The table below collects the lattice parameter b and density for 6 crystals of space group P2/c, computed with optB88-vdW in SIESTA 5.4.2. Keep in mind that the mean atomic mass is not an output of the calculations, because the formula fixes it.

```
crystal    b (Å)  density (g/cm³)  mean atomic mass (u)
HfCl4       7.33            3.991                    64
HfGeO4      5.51            6.895                    53
AlAgMo2O8   5.70            5.402                    38
HfTiO4      5.52            6.229                    48
ZrCl4       7.34            2.867                    47
AlAgW2O8    5.69            7.396                    53
```

Of all the crystals here, ZrCl4 gives the largest lattice parameter b, 7.34 Å, and HfGeO4 the smallest lattice parameter b, 5.51 Å. There's a trend here: go to a higher density and the lattice parameter b tends to be smaller. Take AlAgW2O8 and HfGeO4, though. The density of AlAgW2O8 is higher, 7.396 g/cm³ to 6.895 g/cm³, but its lattice parameter b, at 5.69 Å, is larger than the 5.51 Å of HfGeO4.